### Crystals of space group P-3m1 that contain nitrogen: lattice parameter a and density of states near the Fermi level

Calculations with LDA in VASP gave the lattice parameter a and density of states near the Fermi level shown here. The table contains 10 crystals of space group P-3m1 that contain nitrogen. The mean atomic mass was taken from the formula, not from the calculations.

| crystal | mean atomic mass (u) | a (Å) | DOS within 0.2 eV of the Fermi level (states/eV per atom) |
|---|---|---|---|
| Ti3CN2 | 31 | 2.98 | 0.371 |
| Ti4V2CN | 40 | 2.88 | 1.115 |
| VCrMo2N4 | 44 | 2.78 | 0.499 |
| TiMo3N4 | 49 | 2.82 | 0.408 |
| Zr3CN2 | 52 | 3.24 | 0.300 |
| TaMo3N4 | 66 | 2.84 | 0.357 |
| Ti4Ta2CN | 72 | 2.93 | 0.949 |
| ZrHf2CN2 | 81 | 3.20 | 0.269 |
| Hf2CN | 96 | 3.14 | 0.288 |
| Hf3CN2 | 96 | 3.19 | 0.264 |

The lattice parameter a ranges from 2.78 Å for VCrMo2N4 to 3.24 Å for Zr3CN2. As a rule, a higher density of states near the Fermi level comes with a smaller lattice parameter a. The trend is clear but not strict. Against the trend, the lattice parameter a of Ti4V2CN is larger than that of VCrMo2N4, at 2.88 Å against 2.78 Å. This holds although the density of states near the Fermi level of Ti4V2CN is higher, at 1.115 states/eV per atom against 0.499 states/eV per atom. Consider the series Ti3CN2 2.98 Å, Zr3CN2 3.24 Å, Hf3CN2 3.19 Å. One element moves down its group, but the lattice parameter a shows no steady trend. A mean lattice parameter a of 2.81 Å holds for the 3 crystals that contain molybdenum. The remaining crystals give a mean of 3.08 Å.

Whether all of these crystals can be produced is not settled by these calculations. Some are known only as computed structures.